**Calculated distance to the site's neighbours and change in volume per atom of magnesium-doped crystals**

This table collects the distance to the site's neighbours and change in volume per atom of 7 magnesium-doped crystals. The values come from r2SCAN calculations carried out in the unnamed plane-wave code.

| crystal | crystal structure | defect | mean distance to neighbours (Å) | change in volume (%) |
|---|---|---|---|---|
| YAlO3 | R32 | Mg-doped, cell of 40 atoms | 2.14 | 1.289 |
| ZnSnP2 | I-42d | Mg-doped, cell of 40 atoms | 2.52 | -0.425 |
| Ga2InN3 | P3m1 | Mg-doped, cell of 36 atoms | 2.02 | -1.280 |
| In2Pt | antifluorite | Mg-doped, cell of 24 atoms | 2.77 | -0.423 |
| ZrAg5 | P4/mmm | Mg-doped, cell of 24 atoms | 3.00 | 0.428 |
| ZnAgPt2 | P4/mmm | Mg-doped, cell of 32 atoms | 2.76 | -0.388 |
| Al7As5P2 | R3m | Mg-doped, cell of 56 atoms | 2.56 | 0.515 |

The change in volume per atom ranges from -1.280 % for Mg-doped Ga2InN3 to 1.289 % for Mg-doped YAlO3. The change in volume per atom and the distance to the site's neighbours show no evident connection here.